The table below lists the volume per atom and formation energy of 12 crystals that contain indium, all calculated with PBEsol in GPAW.

```
crystal	volume per atom (Å³)	formation energy (eV/atom)
InCu (R-3m)	17.38	0.1602
In2Cu3Ag3 (Pmm2)	16.42	0.1553
InNi2 (P6_3/mmc)	13.42	-0.0598
In4BiP3 (P-43m)	28.01	-0.0906
AlGa2InSb4 (Cm)	30.06	-0.0942
In5Sb2P3 (Cm)	28.55	-0.1357
In4SbAs3 (I-42m)	29.53	-0.1655
Ga3InSbAs3 (Amm2)	25.62	-0.2245
GaIn2As3 (Imm2)	26.30	-0.2319
Li4In2SbAs (P4/mmm)	18.61	-0.3489
InPbSe2 (P4/mmm)	26.58	-0.4568
InCuO3 (R3m)	11.32	-0.9933
```

Whatever the volume per atom, the formation energy seems to go its own way in this table. Of all the crystals here, InCu has the highest formation energy (0.1602 eV/atom) and InCuO3 the lowest (-0.9933 eV/atom).